For 14 crystals that contain nitrogen I computed density, minimum direct gap and volume per atom at the PBE level in VASP 6.6.1. The table gives the values.

| crystal | structure | density (g/cm³) | minimum direct gap (eV) | volume per atom (Å³) |
|---|---|---|---|---|
| KLiSnN2 | P-4m2 | 3.628 | 0.7 | 17.65 |
| Ba2H3NO6 | P-62m | 3.870 | 2.8 | 13.86 |
| YAl4GaN6 | Cm | 4.061 | 2.9 | 11.95 |
| Sc3AlGa2N6 | P3m1 | 4.099 | 2.6 | 13.01 |
| Sc3GaN4 | Pmm2 | 4.141 | 1.3 | 13.06 |
| YSc6GaN8 | Pmm2 | 4.766 | 0.2 | 11.77 |
| Ba2HN | R-3m | 4.971 | 1.4 | 24.19 |
| Y2Sc2GaN5 | I4/mmm | 5.321 | 0.3 | 12.72 |
| SiGeSn4N8 | Pm | 5.371 | 0.7 | 15.18 |
| Y3Sc2InN6 | P3m1 | 5.751 | 1.0 | 13.37 |
| SiGe3SnPbN8 | Pm | 5.922 | 0.7 | 13.70 |
| Hf3Si3N8 | P-6 | 6.342 | 2.3 | 13.69 |
| Hf3Ge3N8 | P-6 | 6.870 | 1.5 | 14.94 |
| Ga5InN6 | P2/m | 7.170 | 1.2 | 10.57 |

I find the largest minimum direct gap for YAl4GaN6 (2.9 eV) and the smallest for YSc6GaN8 (0.2 eV). Within this set, the minimum direct gap does not follow the density in any recognizable manner.